We used FLEUR with WC to calculate the density of states near the Fermi level and maximum atomic spin moment of 9 point defects in crystals that contain nickel, and the table summarizes what came out. Each structure was first relaxed with PBE, and these calculations started from the result.

| crystal | crystal structure | defect | DOS within 0.4 eV of the Fermi level (states/eV per atom) | max. spin moment of an atom (μB) |
|---|---|---|---|---|
| Mn3Ni8Pt | P4/mmm | 12.5% Co | 1.12 | 3.300 |
| Fe2Ni | I4/mmm | 20% Cu | 0.84 | 2.522 |
| Mn2FeCo3Ni6 | Pmm2 | 16.7% Li | 1.12 | 3.083 |
| Fe3Ni4Pd2Pt3 | Pmm2 | 25% Mn | 0.97 | 3.489 |
| AlNi | R-3m | Fe-doped, +1.6% biaxial strain in the (0001) plane, cell of 32 atoms | 0.53 | 1.878 |
| Fe2Co3Ni3 | Pmmm | 16.7% Mn | 1.02 | 2.871 |
| Ni4CuAgSn2 | R-3m | 25% Mn | 0.64 | 3.457 |
| FeNi3 | Cu3Au type | H interstitial, cell of 33 atoms | 0.85 | 2.942 |
| LaNi5 | P6/mmm | 25% Y | 1.13 | 0.371 |

Across the table, the maximum atomic spin moment ranges from 0.371 μB for LaNi5 with 25% Y to 3.489 μB for Fe3Ni4Pd2Pt3 with 25% Mn. Within this table, the maximum atomic spin moment and the density of states near the Fermi level show no clear relation to each other.